**Calculated longitudinal speed of sound and bulk modulus of crystals of space group R3**

The table lists longitudinal speed of sound and bulk modulus for 12 crystals of space group R3. All values were calculated with MACE-MPA-0 in MACE 0.3.16.

```
crystal        longitudinal speed of sound (km/s)  bulk modulus (GPa)
K2BiSbO6                                      4.5               61.65
GaIn6P7                                       5.0               69.79
GdGa3O6                                       5.8              155.90
MnCo3Si3Pb                                    4.7              113.70
Li4TaNb2BiO12                                 5.6               99.37
Ru8Si7Ge                                      6.3              181.23
Al2GaInO6                                     7.6              195.28
ScFeBi2O6                                     4.7              106.51
Y2ScInO6                                      6.6              143.72
Li2VBiO6                                      4.6               72.30
LiSn2BiO6                                     5.0              105.07
FeRuBi2O6                                     4.3              102.52
```

A tendency is seen: as the bulk modulus rises, the longitudinal speed of sound mostly rises with it. The trend is not followed by MnCo3Si3Pb and Li4TaNb2BiO12. The bulk modulus of MnCo3Si3Pb is higher (113.70 GPa, against 99.37 GPa for Li4TaNb2BiO12), while the longitudinal speed of sound of MnCo3Si3Pb, at 4.7 km/s, is lower than the 5.6 km/s of Li4TaNb2BiO12.

Another exception is given by FeRuBi2O6 and GaIn6P7. The bulk modulus of FeRuBi2O6 is higher, at 102.52 GPa against 69.79 GPa, but its longitudinal speed of sound of 4.3 km/s is lower than that of GaIn6P7, which is 5.0 km/s. A mean bulk modulus of 91.24 GPa is found for the 6 crystals that contain bismuth, against 143.27 GPa for the rest.